The table lists 6 point defects in crystals that contain iron. For each one it gives the maximum atomic spin moment and density of states near the Fermi level. All values were calculated with revTPSS in VASP 6.6.1. Structure relaxation was a separate step. It used another method, PBE.

```
crystal    crystal structure                        defect  max. spin moment of an atom (μB)  DOS within 0.4 eV of the Fermi level (states/eV per atom)
Fe2As                 P4/nmm  As vacancy, cell of 23 atoms                             2.692                                                       0.83
Fe3Co2Ni              P4/mmm    Pd-doped, cell of 24 atoms                             2.831                                                       0.80
FeRh               CsCl type                        25% Mn                             3.797                                                       0.74
Al2FeB6                 R-3m                        25% Ge                             1.834                                                       0.22
Fe2Co3Ni3              P-4m2                      16.7% Pd                             2.891                                                       0.78
Li2FeTe2               P-4m2                         25% W                             3.218                                                       0.47
```

The maximum atomic spin moment does not tell you much about the density of states near the Fermi level here. We see no clear trend. FeRh with 25% Mn has the largest maximum atomic spin moment in the table, with 3.797 μB. Al2FeB6 with 25% Ge has the smallest maximum atomic spin moment, with 1.834 μB.